**Calculated change in volume per atom, distance to the site's neighbours and substitution energy of point defects in crystals that contain arsenic**

Calculations with PET-OMat-S+D3(BJ) in UPET 0.3.1 gave the change in volume per atom, distance to the site's neighbours and substitution energy listed here for 17 point defects in crystals that contain arsenic.

| crystal | crystal structure | defect | change in volume (%) | mean distance to neighbours (Å) | substitution energy (eV) |
|---|---|---|---|---|---|
| Ga6As5P | P3m1 | Be-doped, cell of 36 atoms | −1.70 | 2.26 | 0.59 |
| Al5As2P3 | R3m | Ge-doped, cell of 40 atoms | 0.25 | 2.44 | 1.76 |
| Al2Ga2SbAs3 | C2 | P-doped, cell of 32 atoms | −0.82 | 2.38 | −0.25 |
| CaZn2As2 | P-3m1 | Al-doped, cell of 30 atoms | 0.28 | 2.49 | 0.18 |
| Ga3CuAs2Te2 | P-4m2 | S-doped, cell of 32 atoms | 0.04 | 2.50 | −0.09 |
| AlGa5As3P3 | Cm | Ge-doped, cell of 36 atoms | 0.22 | 2.39 | 1.11 |
| Al3InAs4 | P-43m | Pb-doped, cell of 32 atoms | 2.21 | 2.74 | 1.66 |
| BaCa2AsP | P4mm | Te-doped, cell of 30 atoms | 2.46 | 3.06 | −0.07 |
| Sb2AsS2 | C2/m | C-doped, cell of 30 atoms | −2.01 | 2.10 | 2.96 |
| AlCdAsSe | R3m | Sn-doped, cell of 28 atoms | 2.38 | 2.68 | 1.30 |
| As2Te3 | R-3m | Bi-doped, cell of 35 atoms | 1.80 | 3.07 | −0.22 |
| AlGaIn2SbAs3 | Pm | Fe-doped, cell of 32 atoms | −0.85 | 2.43 | 1.75 |
| Al6SbAsP4 | Cm | Se-doped, cell of 36 atoms | 0.59 | 2.53 | −0.01 |
| GaAs | zinc blende | Be-doped, cell of 54 atoms | −1.24 | 2.28 | 0.32 |
| Ga3AlAs4 | P3m1 | Bi-doped, cell of 32 atoms | 2.22 | 2.64 | 1.27 |
| BAs | zinc blende | S-doped, cell of 32 atoms | −1.11 | 2.00 | 0.48 |
| RbKAs2F12 | P-1 | Si-doped, cell of 32 atoms | −1.20 | 1.71 | −2.64 |

At 3.07 Å, the distance to the site's neighbours of Bi-doped As2Te3 is the largest in the table. The smallest is that of Si-doped RbKAs2F12, at 1.71 Å. Across the table, the distance to the site's neighbours tends to be larger in crystals whose change in volume per atom is larger. Sn-doped AlCdAsSe and Bi-doped As2Te3 go against this tendency. The change in volume per atom of Sn-doped AlCdAsSe is larger (2.38 % against 1.80 %), yet its distance to the site's neighbours is smaller: 2.68 Å against 3.07 Å. Another case runs against the trend: Ge-doped Al5As2P3 has a larger change in volume per atom than S-doped Ga3CuAs2Te2 (0.25 % and 0.04 %), but the distance to the site's neighbours of Ge-doped Al5As2P3 is smaller, with 2.44 Å against 2.50 Å.

Defect energies are for neutral defects, with atoms exchanged with the pure elements.